I calculated the volume per atom and density for 11 crystals of space group R-3m that contain tungsten with PET-MAD-S 1.6, using UPET 0.3.1, and put the results in the table below. The mean atomic mass isn't a calculated result. It follows directly from the formula.

| crystal | volume per atom (Å³) | density (g/cm³) | mean atomic mass (u) |
|---|---|---|---|
| VWC2 | 9.713 | 11.1 | 64.70 |
| TiWC2 | 10.220 | 10.4 | 63.93 |
| Ti3WC4 | 10.246 | 7.6 | 46.94 |
| Ta3W2C5 | 10.796 | 14.9 | 97.06 |
| Ta4WC5 | 10.936 | 14.7 | 96.77 |
| ZrWC2 | 11.516 | 10.8 | 74.77 |
| RuW | 14.867 | 15.9 | 142.45 |
| WMo3 | 15.864 | 12.3 | 117.92 |
| Nb2WMo2 | 16.717 | 11.2 | 112.31 |
| TaW | 17.427 | 17.4 | 182.39 |
| Hf4WSi5 | 18.074 | 9.5 | 103.82 |

Of all the crystals listed, Hf4WSi5 has the largest volume per atom and VWC2 the smallest volume per atom: 18.074 Å³ and 9.713 Å³, respectively. Crystals with a higher mean atomic mass mostly have a larger volume per atom as well, though not in every case. RuW doesn't fit that tendency. Its mean atomic mass is higher than that of Hf4WSi5 (142.45 u against 103.82 u), yet its volume per atom is smaller (14.867 Å³ against 18.074 Å³). The mean volume per atom is 10.571 Å³ among the 6 crystals that contain carbon and 16.590 Å³ among the remaining ones.